Results for crystals that contain bismuth: mean nearest-neighbour distance and density

Using CP2K with LDA, we obtained the mean nearest-neighbour distance and density of 12 crystals that contain bismuth, listed in the table below. Mean atomic masses are taken from the formulas and do not depend on the calculations.

| crystal | structure | mean nearest-neighbour distance (Å) | density (g/cm³) | mean atomic mass (u) |
|---|---|---|---|---|
| Y3BiSe2O4 | Amm2 | 2.398 | 6.84 | 70 |
| GaInBiAs | R3m | 2.551 | 6.70 | 117 |
| V6BiSb3 | R3m | 2.622 | 8.47 | 88 |
| Ge2BiSbSe5 | Cm | 2.643 | 6.31 | 97 |
| In4BiSb3 | Pmm2 | 2.808 | 6.23 | 129 |
| In4BiSb3 | P-43m | 2.811 | 6.23 | 129 |
| Hg2BiBr | R3m | 2.829 | 8.13 | 173 |
| GeBi2Te2Se2 | R-3m | 2.889 | 7.88 | 129 |
| BiSb7 | R3m | 2.909 | 7.23 | 133 |
| In2GeBi2Te7 | P-3m1 | 2.973 | 7.35 | 134 |
| PbBi2Te4 | R3m | 3.060 | 8.16 | 162 |
| PbBi2Te4 | I-4m2 | 3.096 | 7.82 | 162 |

The mean nearest-neighbour distance spans from 2.398 Å for Y3BiSe2O4 to 3.096 Å for PbBi2Te4 (I-4m2). As the mean atomic mass grows, the mean nearest-neighbour distance tends to grow with it, though not in every case. An exception appears between Hg2BiBr (mean atomic mass 173 u, mean nearest-neighbour distance 2.829 Å) and In2GeBi2Te7 (mean atomic mass 134 u, mean nearest-neighbour distance 2.973 Å). The mean atomic mass is higher for Hg2BiBr, but its mean nearest-neighbour distance is smaller.